Values of density, mean nearest-neighbour distance and band gap for 9 crystals that contain tin are given below. They were calculated with ABINIT 10.8.3 at the PBEsol level. The mean atomic mass is not a calculated result. It follows from the formula.

| crystal | density (g/cm³) | mean atomic mass (u) | mean nearest-neighbour distance (Å) | band gap (eV) |
|---|---|---|---|---|
| SnSiO4 (I-4) | 3.27 | 35 | 1.6830 | 3.287 |
| GeSnO4 (Cmmm) | 6.54 | 43 | 1.9285 | 0.920 |
| TiSnPb2O6 (Fm-3m) | 8.79 | 68 | 2.1340 | 2.580 |
| ZrTiSn2O6 (P4/mmm) | 6.07 | 47 | 2.1380 | 1.525 |
| GeSnO3 (cubic perovskite) | 6.15 | 48 | 2.1732 | 1.738 |
| SiSn (P-6m2) | 4.54 | 73 | 2.4793 | 0.166 |
| CdSnSeS (R3m) | 6.16 | 86 | 2.7947 | 0.000 |
| InAu2HgSn (P-6m2) | 12.05 | 166 | 2.7967 | 0.000 |
| PbSnS2 (Pmm2) | 6.50 | 98 | 2.8420 | 0.000 |

Where the band gap is larger, the mean nearest-neighbour distance is mostly smaller. GeSnO3 and GeSnO4 go against this tendency. GeSnO3 has the larger band gap of the two (1.738 eV against 0.920 eV). Yet its mean nearest-neighbour distance is larger: 2.1732 Å against 1.9285 Å. Mean band gap: 2.010 eV for the 5 crystals that contain oxygen, 0.042 eV for the rest.

The band gaps here come from PBEsol. They are usually smaller than measured values. Whether every crystal here can be made is not shown by these calculations. Some are known only on paper.